# Crystals that contain phosphorus: calculated band gap, shear modulus, density of states near the Fermi level and bulk modulus

Here we present band gap, shear modulus, density of states near the Fermi level and bulk modulus for 8 crystals that contain phosphorus, all calculated with PBEsol in GPAW 26.7.0.

\begin{tabular}{lrrrr}
\hline
crystal & band gap (eV) & shear modulus (GPa) & DOS within 0.2 eV of the Fermi level (states/eV per atom) & bulk modulus (GPa) \\
\hline
Co2P (antifluorite) & 0.000 & 116.60 & 0.558 & 248 \\
InP (rock salt) & 0.000 & 40.47 & 0.523 & 86 \\
ZrP (rock salt) & 0.000 & 85.02 & 0.457 & 148 \\
MoP (WC type) & 0.000 & 144.37 & 0.391 & 236 \\
Rh2P (antifluorite) & 0.000 & 91.45 & 0.318 & 248 \\
NbP (WC type) & 0.000 & 120.52 & 0.255 & 200 \\
SnP (P-3m1) & 0.000 & 17.42 & 0.226 & 50 \\
YP (P6\_3/mmc) & 0.000 & 18.64 & 0.048 & 70 \\
\hline
\end{tabular}

As a general tendency, the shear modulus is higher in crystals whose bulk modulus is higher. Rh2P and NbP go against this trend: Rh2P has the higher bulk modulus of the two (248 GPa against 200 GPa), yet its shear modulus is lower (91.45 GPa against 120.52 GPa).